# Computed volume per atom and formation energy for crystals of space group P6_3/mmc that contain nickel

The following 14 crystals of space group P6_3/mmc that contain nickel are shown with volume per atom and formation energy. The calculations used PBE and were run in VASP 6.6.1. The mean atomic mass was not calculated with the other values. It is taken from the formula.

```
crystal	volume per atom (Å³)	mean atomic mass (u)	formation energy (eV/atom)
TbFe3Ni6P5	12.7	55.6	-0.64
SrNi9As2P3	13.8	57.2	-0.59
Y3Ni7B2	13.3	58.3	-0.50
Zr2NiP2	16.1	60.6	-1.32
LaMg2NiCu8	15.1	62.9	-0.18
Ni3Sb	13.0	74.5	-0.14
BaNi9Sb5	17.5	85.0	-0.32
ErNiP	16.5	85.6	-1.23
Sm2Ni3Sn	18.1	99.3	-0.44
Ta2GaNi3	13.5	101.3	-0.31
Er2Ni3Ru	15.7	101.9	-0.42
Hf2Zn3Ni	16.2	102.0	-0.27
Hf9NiMo4	19.6	146.4	-0.19
Hf9NiW4	19.8	171.5	-0.16
```

The volume per atom is largest for Hf9NiW4 (19.8 Å³) and smallest for TbFe3Ni6P5 (12.7 Å³). A higher mean atomic mass goes with a larger volume per atom in most cases here.

One exception is Ta2GaNi3 against Zr2NiP2. Ta2GaNi3 has the higher mean atomic mass (101.3 u against 60.6 u), but its volume per atom is smaller: 13.5 Å³ against 16.1 Å³. Crystals that contain hafnium, 3 of them, have a mean volume per atom of 18.5 Å³. The remaining ones have a mean of 15.0 Å³.